The table lists the band gap and formation energy of 6 crystals of space group P2_1/c, as calculated with PBEsol in Quantum ESPRESSO 7.5.

```
crystal  band gap (eV)  formation energy (eV/atom)
TiMoN              0.0                       -0.98
TaSbO              0.0                       -1.03
TaPO               0.0                       -1.46
TaAsO              0.0                       -1.30
PdPtSe4            0.2                       -0.27
CsInTe3            1.0                       -0.53
```

PdPtSe4 shows the highest formation energy of the table and TaPO the lowest. Where the band gap is larger, the formation energy is usually higher too. An exception is seen for CsInTe3 and PdPtSe4: CsInTe3 has the larger band gap of the two (1.0 eV against 0.2 eV), yet its formation energy is lower (-0.53 eV/atom against -0.27 eV/atom). The 3 crystals that contain tantalum have a mean formation energy of -1.26 eV/atom, against -0.59 eV/atom for the remaining crystals. The formation energy increases steadily down the group in the series TaPO -1.46 eV/atom, TaAsO -1.30 eV/atom, TaSbO -1.03 eV/atom, in which only one element is varied.